Summary of computed mean nearest-neighbour distance and surface energy for films with (001) faces

The following table contains the calculated mean nearest-neighbour distance and surface energy for 10 films with (001) faces. All values were obtained with SevenNet-0 in SevenNet.

| crystal | crystal structure | film | mean nearest-neighbour distance (Å) | surface energy (J/m²) |
|---|---|---|---|---|
| HfTiO4(001) | P2_1 | 15.1 Å | 1.9755 | 2.229 |
| Ta(001) | bcc | 21.3 Å | 2.8517 | 2.669 |
| ZnO(001) | rock salt | 8.5 Å | 2.1443 | 0.564 |
| NbGe2(001) | I4/mmm | 12.7 Å | 2.7973 | 0.702 |
| IrO2(001) | Pa-3 | 4.9 Å | 1.9125 | 0.896 |
| ZrTiO4(001) | I4_1/a | 10.4 Å | 1.8989 | 0.776 |
| LaC2(001) | I4/mmm | 6.6 Å | 1.6793 | 0.669 |
| LaTaO4(001) | P2_1/c | 11.5 Å | 1.9996 | 0.801 |
| YO(001) | rock salt | 9.6 Å | 2.3243 | 0.629 |
| SrSi2(001) | P4_132 | 6.5 Å | 2.6625 | 0.496 |

The data gave no indication that the surface energy and the mean nearest-neighbour distance were related. With 2.669 J/m², Ta(001) showed the highest surface energy of all entries. At the other end, the surface energy of SrSi2(001) was 0.496 J/m².